Below you'll find the mean nearest-neighbour distance and density of 20 crystals of four elements. Everything was calculated in VASP 6.6.1 at the r2SCAN level.

| crystal | structure | mean nearest-neighbour distance (Å) | density (g/cm³) |
|---|---|---|---|
| Be2AlGaIr4 | R-3m | 2.4949 | 14.85 |
| Fe2CoNi3Pt2 | Pmmm | 2.5751 | 12.45 |
| TiTaWN3 | Pm | 2.1616 | 12.32 |
| Zr2Hf2C3N | R-3m | 2.2890 | 9.74 |
| Ta2Nb3VN6 | P3 | 2.0677 | 9.67 |
| Zr4Hf2CN5 | C2/m | 2.2717 | 9.24 |
| Zr2HfPb3O9 | Cmmm | 2.1936 | 8.73 |
| Zr2Ti2NbN5 | C2/m | 2.1531 | 6.76 |
| Mg3Pb2As2O2 | I4/mmm | 2.4548 | 6.68 |
| WMoS3O | Imm2 | 2.1798 | 6.50 |
| GaInCu2O4 | C2/m | 1.9023 | 6.31 |
| Zn2GeSnAs4 | Ama2 | 2.4526 | 5.37 |
| YSc2GaN4 | P4/mmm | 2.1284 | 5.27 |
| AlAgTeSe | I2_12_12_1 | 2.5382 | 5.14 |
| AlIn2BAs4 | Cm | 2.3270 | 5.12 |
| Ba3Si6N2O12 | P-3 | 1.7736 | 4.18 |
| Al2In3AsP4 | R3m | 2.4460 | 4.13 |
| K2InAuCl6 | Fm-3m | 2.7704 | 3.58 |
| Al4GaAs3P2 | Imm2 | 2.4094 | 3.53 |
| Sc2TiFeO6 | Amm2 | 1.8752 | 2.92 |

- There's no obvious trend connecting density with mean nearest-neighbour distance in these data.
- If you only looked at density, you'd call Ba3Si6N2O12 (4.18 g/cm³) and Al2In3AsP4 (4.13 g/cm³) alike. Their mean nearest-neighbour distance of 1.7736 Å and 2.4460 Å says otherwise.
- The highest density in the table belongs to Be2AlGaIr4, at 14.85 g/cm³, and the lowest to Sc2TiFeO6, at 2.92 g/cm³.